For 11 crystals of space group P3m1 that contain arsenic I computed the bulk modulus and lattice parameter a with PBE+D3(BJ) in CP2K, and the results are collected in the table below. The mean atomic mass does not depend on the calculations at all, as it is fixed by the formula. These results do not show whether each crystal can be made in practice, and some of them exist only on paper.

| crystal | bulk modulus (GPa) | mean atomic mass (u) | a (Å) |
|---|---|---|---|
| Al2GaAsN2 | 117.9 | 37.77 | 3.2795 |
| Al3AsP2 | 82.0 | 36.30 | 3.9066 |
| Al3As2P | 77.1 | 43.63 | 3.9581 |
| Al2SbAs | 60.5 | 62.66 | 4.1732 |
| AlIn2As3 | 58.8 | 80.23 | 4.2219 |
| In3AsP2 | 60.8 | 80.22 | 4.2279 |
| Al2BiAs | 53.7 | 84.47 | 4.2424 |
| Al2GaSb2As | 56.3 | 73.69 | 4.2595 |
| AlInSbAs | 53.5 | 84.62 | 4.3327 |
| Cd2AsCl | 30.8 | 83.80 | 4.4705 |
| In3Sb2As | 44.4 | 110.48 | 4.5431 |

The bulk modulus and the lattice parameter a broadly run against each other here: where the first is higher, the second is usually smaller. One pair that goes against the trend is In3AsP2 and Al2SbAs. The bulk modulus is 60.8 GPa for In3AsP2 and 60.5 GPa for Al2SbAs, while the lattice parameter a is 4.2279 Å and 4.1732 Å, so the lattice parameter a of In3AsP2 is larger despite its higher bulk modulus. In3Sb2As has the largest lattice parameter a in the table at 4.5431 Å, while Al2GaAsN2 has the smallest at 3.2795 Å. The mean lattice parameter a is 4.0467 Å over the 8 crystals that contain aluminium and 4.4138 Å over the others.